The table below lists the volume per atom and density of states near the Fermi level of 6 crystals that contain nickel, which I calculated with RPBE in GPAW. I took the mean atomic mass directly from the formula, as it did not come out of the calculations.

| crystal | volume per atom (Å³) | mean atomic mass (u) | DOS within 0.2 eV of the Fermi level (states/eV per atom) |
|---|---|---|---|
| LaNi2Sn2 (I4/mmm) | 21.7 | 98.7 | 0.8 |
| NiIrSi2 (P4mm) | 13.2 | 76.8 | 0.4 |
| NiPdSi2 (P4mm) | 13.4 | 55.3 | 0.3 |
| MnNiGe (P6_3/mmc) | 13.1 | 62.1 | 0.7 |
| Al2Ni (Immm) | 13.8 | 37.6 | 0.3 |
| LaNi2P2 (I4/mmm) | 15.9 | 63.6 | 0.4 |

There was a general tendency for a higher mean atomic mass to go with a higher density of states near the Fermi level. This did not hold for NiIrSi2 compared with MnNiGe. With a higher mean atomic mass of 76.8 u against 62.1 u, NiIrSi2 still had a lower density of states near the Fermi level, 0.4 states/eV per atom against 0.7 states/eV per atom. The densities here were likely slightly low, since RPBE usually gives volumes a little larger than measured.